Minimum direct gap and effective electron mass of crystals of space group R3m

The table below lists the minimum direct gap and effective electron mass of 6 crystals of space group R3m, calculated with WC in Quantum ESPRESSO.

\begin{tabular}{lrr}
\hline
crystal & minimum direct gap (eV) & electron mass (mₑ) \\
\hline
AgPO3 & 1.4 & 0.4 \\
KNbO3 & 3.0 & 0.7 \\
BaSrIN & 1.5 & 0.5 \\
BaTiO3 & 2.6 & 1.0 \\
SrTiO3 & 2.3 & 0.6 \\
AgNO3 & 2.1 & 0.8 \\
\hline
\end{tabular}

The largest minimum direct gap belongs to KNbO3, and the smallest to AgPO3. In general, where the effective electron mass is larger, the minimum direct gap is larger too, with some exceptions. It does not hold for BaTiO3 and KNbO3. Here the crystal with the larger effective electron mass, BaTiO3 (1.0 mₑ against 0.7 mₑ), is also the one whose minimum direct gap is smaller (2.6 eV against 3.0 eV).